# Computed density, effective electron mass and band gap for a set of crystals that contain barium

The table below lists the density, effective electron mass and band gap of 7 crystals that contain barium, all calculated with LDA in Quantum ESPRESSO.

```
crystal,structure,density (g/cm³),electron mass (mₑ),band gap (eV)
BaCdF4,P4/mmm,5.868,0.466,3.8
Ba3MgO4,Pm-3m,5.625,0.247,0.5
BaMg2SbAs,C2/m,4.526,0.342,0.8
BaMg2Sb2,P-3m1,4.666,0.313,0.8
Ba2TeS,P4/mmm,4.985,0.338,1.4
BaS,rock salt,4.531,0.408,1.9
BaZr2PbO6,Pmm2,7.291,0.660,3.4
```

The band gap is largest for BaCdF4 (3.8 eV) and smallest for Ba3MgO4 (0.5 eV). There is a general tendency for the band gap to be larger where the effective electron mass is larger.

A counterexample is provided by BaMg2SbAs and Ba2TeS. With an effective electron mass of 0.342 mₑ, BaMg2SbAs lies above Ba2TeS at 0.338 mₑ, but its band gap, at 0.8 eV, is smaller than the 1.4 eV found for Ba2TeS. If we separate out the 3 crystals that contain magnesium, their mean band gap comes to 0.7 eV, while the rest average 2.6 eV.

Newcomers should be aware that LDA usually gives band gaps that are smaller than measured values.